### Point defects in crystals that contain nitrogen: maximum shift of a host atom, defect formation energy and outward shift of the neighbours

Listed below are the maximum shift of a host atom, defect formation energy and outward shift of the neighbours of 8 point defects in crystals that contain nitrogen, as calculated in VASP with PBE.

```json
[
  {"crystal": "Na5C3N6", "crystal structure": "Im-3m", "defect": "N-on-C antisite, cell of 28 atoms", "max. shift of a host atom (Å)": 0.1, "defect formation energy (eV)": -0.249, "mean outward shift of neighbours (Å)": -0.05},
  {"crystal": "ZnSiN2", "crystal structure": "R3m", "defect": "Zn vacancy, cell of 27 atoms", "max. shift of a host atom (Å)": 0.1, "defect formation energy (eV)": 3.293, "mean outward shift of neighbours (Å)": -0.02},
  {"crystal": "Zr3TiN4", "crystal structure": "Pm-3m", "defect": "Zr-on-Ti antisite, cell of 32 atoms", "max. shift of a host atom (Å)": 0.0, "defect formation energy (eV)": -0.396, "mean outward shift of neighbours (Å)": 0.04},
  {"crystal": "W3MoN4", "crystal structure": "Cm", "defect": "W vacancy (site 2 of 3), cell of 23 atoms", "max. shift of a host atom (Å)": 0.1, "defect formation energy (eV)": -2.266, "mean outward shift of neighbours (Å)": 0.07},
  {"crystal": "Hf2TiN3", "crystal structure": "C2/m", "defect": "Hf vacancy (site 1 of 2), cell of 35 atoms", "max. shift of a host atom (Å)": 0.1, "defect formation energy (eV)": 1.997, "mean outward shift of neighbours (Å)": 0.07},
  {"crystal": "ZrHfCN", "crystal structure": "P4/mmm", "defect": "N vacancy, cell of 31 atoms", "max. shift of a host atom (Å)": 0.1, "defect formation energy (eV)": 3.554, "mean outward shift of neighbours (Å)": 0.08},
  {"crystal": "MoSiN2", "crystal structure": "P3m1", "defect": "Mo vacancy, cell of 35 atoms", "max. shift of a host atom (Å)": 0.1, "defect formation energy (eV)": 3.678, "mean outward shift of neighbours (Å)": 0.09},
  {"crystal": "Sc3AlInN5", "crystal structure": "Imm2", "defect": "Sc vacancy (site 3 of 3), cell of 29 atoms", "max. shift of a host atom (Å)": 0.3, "defect formation energy (eV)": 8.838, "mean outward shift of neighbours (Å)": 0.14}
]
```

The defect formation energy ranges from −2.266 eV for the W vacancy in W3MoN4 to 8.838 eV for the Sc vacancy in Sc3AlInN5. The defect formation energy and the outward shift of the neighbours tend to increase together: crystals with a higher defect formation energy mostly show a larger outward shift of the neighbours. Compared with the W vacancy in W3MoN4, the Zn vacancy in ZnSiN2 has the higher defect formation energy (3.293 eV against −2.266 eV) and nevertheless the smaller outward shift of the neighbours (−0.02 Å against 0.07 Å), contrary to the tendency.